### Computed mean nearest-neighbour distance and surface energy for films that contain nickel

Calculations with MACE 0.3.16 at the MACE-MPA-0+D3(BJ) level yielded the mean nearest-neighbour distance and surface energy reported below for 6 films that contain nickel.

| crystal | crystal structure | film | mean nearest-neighbour distance (Å) | surface energy (J/m²) |
|---|---|---|---|---|
| TiNiGe(001) | Pnma | 10.6 Å | 2.4302 | 2.89 |
| TiNiSi(110) | half-Heusler | 3.9 Å | 2.2572 | 2.58 |
| NiRuSi2(001) | P2_1 | 13.7 Å | 2.3555 | 2.41 |
| TiNiSn(110) | half-Heusler | 10.4 Å | 2.4961 | 2.14 |
| YNiBi(110) | half-Heusler | 11.3 Å | 2.7290 | 1.44 |
| CsNiCl3(11-20) | P6_3/mmc | 14.2 Å | 2.6074 | 0.34 |

Across the table, the mean nearest-neighbour distance generally runs opposite to the surface energy: where the surface energy is higher, the mean nearest-neighbour distance is usually smaller. Not all pairs follow the trend. For TiNiGe(001), the surface energy is higher than for TiNiSi(110) (2.89 J/m² against 2.58 J/m²), while the mean nearest-neighbour distance of TiNiGe(001) (2.4302 Å) is larger than that of TiNiSi(110) (2.2572 Å). For the 3 crystals that contain titanium, the mean surface energy amounts to 2.54 J/m², whereas the other crystals have a mean of 1.40 J/m².